We calculate the mean nearest-neighbour distances of 12 crystals of space group P6_3/mmc with SevenNet-l3i5 in SevenNet 0.13.0 and collect the values in the table below. Unlike the other columns, the mean atomic mass follows directly from the formula.

| crystal | mean atomic mass (u) | mean nearest-neighbour distance (Å) |
|---|---|---|
| Ti3AlC2 | 32.4 | 2.2372 |
| ScInO3 | 41.6 | 2.1090 |
| CaCuP | 44.9 | 2.5706 |
| YCuO2 | 46.1 | 1.9476 |
| InCuO2 | 52.6 | 1.9385 |
| Zr3AlC2 | 54.1 | 2.4231 |
| SrCuP | 60.7 | 2.6548 |
| Nb2GaC | 66.9 | 2.3585 |
| Ni3Pd | 70.6 | 2.5238 |
| BaCuP | 77.3 | 2.7427 |
| ZnSn3 | 105.4 | 3.2068 |
| LaInPd2 | 116.6 | 2.8872 |

The mean nearest-neighbour distance peaks at 3.2068 Å for ZnSn3 and bottoms out at 1.9385 Å for InCuO2. A higher mean atomic mass tends to go with a larger mean nearest-neighbour distance. Compare InCuO2 with Ti3AlC2: InCuO2 has the higher mean atomic mass (52.6 u versus 32.4 u) but the smaller mean nearest-neighbour distance (1.9385 Å versus 2.2372 Å). Along CaCuP 2.5706 Å, SrCuP 2.6548 Å, BaCuP 2.7427 Å, one element descends its group and the mean nearest-neighbour distance rises step by step.